**Calculated defect formation energy and density of states near the Fermi level of point defects in crystals that contain silicon**

Calculations with PBEsol in Quantum ESPRESSO 7.5 give the defect formation energy and density of states near the Fermi level listed below for 10 point defects in crystals that contain silicon.

| crystal | crystal structure | defect | defect formation energy (eV) | DOS within 0.4 eV of the Fermi level (states/eV per atom) |
|---|---|---|---|---|
| VSiC2 | P6_3mc | C vacancy (next to 3 Si and 1 V), cell of 31 atoms | 1.9 | 0.55 |
| TiSi | Cmmm | N interstitial, cell of 33 atoms | -0.4 | 0.60 |
| Si4Ge5Pb | R3m | Ge vacancy (site 4 of 5), cell of 29 atoms | 2.4 | 0.22 |
| Si3GeSn2C4 | R3m | C vacancy (site 2 of 4), cell of 29 atoms | 1.0 | 0.24 |
| CoNiSi4 | R-3m | Co vacancy, cell of 23 atoms | 3.1 | 0.25 |
| TaSiC2 | P6_3mc | Si-on-Ta antisite, cell of 32 atoms | -0.1 | 0.33 |
| Pt2Si | P31m | Pt-on-Si antisite (site 2 of 2), cell of 27 atoms | 4.9 | 0.43 |
| Si2GeC | R3m | Si-on-C antisite, cell of 28 atoms | -0.3 | 0.26 |
| HfCo2Si2 | I4/mmm | Hf vacancy, cell of 24 atoms | 4.2 | 0.52 |
| LaFeSi | P4/nmm | La-on-Fe antisite, cell of 24 atoms | 3.6 | 0.85 |

The defect formation energy and the density of states near the Fermi level show no clear relation in this table. The defect formation energy is highest for the Pt-on-Si antisite in Pt2Si, at 4.9 eV, and lowest for the N interstitial in TiSi, at -0.4 eV. The energies listed are those of neutral defects, with the pure elements as the reservoir for exchanged atoms.